This table summarises the band gap and volume per atom of 7 crystals of space group Ima2 that contain antimony. The values are not measured but were calculated with PBE in VASP. Of the quantities listed, only the mean atomic mass is independent of the calculations, since it is fixed by the formula. As a rule, PBE gives band gaps that are smaller than measured.

| crystal | band gap (eV) | mean atomic mass (u) | volume per atom (Å³) |
|---|---|---|---|
| Al2SbP | 0.3 | 51.7 | 25.23 |
| GaAlSb2 | 0.2 | 85.1 | 30.13 |
| Ba2ZnBiSb | 0.2 | 134.2 | 37.80 |
| GaInSbP | 0.0 | 84.3 | 28.13 |
| Ga2SbP | 0.0 | 73.0 | 25.23 |
| MgSnSb2 | 0.0 | 96.6 | 27.62 |
| Ga2SbAs | 0.0 | 84.0 | 26.85 |

Crystals with a higher mean atomic mass tend, on the whole, to have a larger volume per atom as well. MgSnSb2 departs from this trend. Its mean atomic mass is higher than that of GaAlSb2 (96.6 u against 85.1 u), yet its volume per atom is smaller (27.62 Å³ against 30.13 Å³). Separating out the 3 crystals that contain phosphorus gives a mean volume per atom of 26.20 Å³ for this group and 30.60 Å³ for the others.